Calculated values of surface energy and mean nearest-neighbour distance for films that contain hafnium

Listed below are 11 films that contain hafnium. For each, the surface energy and mean nearest-neighbour distance were obtained by calculation with PET-OMat-S in UPET 0.3.1.

\begin{tabular}{lrrrr}
\hline
crystal & crystal structure & film & surface energy (J/m²) & mean nearest-neighbour distance (Å) \\
\hline
Hf4ZnSn(010) & C2/m & 7.3 Å & 1.7 & 2.906 \\
HfAl(11-20) & WC type & 9.2 Å & 1.4 & 2.824 \\
Hf3Ge2(100) & P4/mbm & 10.8 Å & 2.1 & 2.702 \\
ZrHfNiP(010) & P2\_1/m & 7.2 Å & 2.0 & 2.452 \\
Hf3As2S3(10-10) & P-62m & 6.2 Å & 1.4 & 2.445 \\
HfCo4Ge6(001) & I-42m & 12.8 Å & 1.2 & 2.366 \\
HfCo2Si2(100) & I4/mmm & 3.7 Å & 2.3 & 2.321 \\
Zr5HfN6(100) & C2/m & 13.8 Å & 1.2 & 2.251 \\
BaHfN2(11-20) & R3m & 7.3 Å & 0.7 & 2.139 \\
Hf2NbN3(10-10) & P-3m1 & 5.5 Å & 2.2 & 2.074 \\
HfTiN(100) & Pmn2\_1 & 6.2 Å & 2.2 & 2.038 \\
\hline
\end{tabular}

With respect to the surface energy, the extremes are HfCo2Si2(100) at 2.3 J/m² and BaHfN2(11-20) at 0.7 J/m². No systematic dependence of the surface energy on the mean nearest-neighbour distance can be discerned among the crystals listed.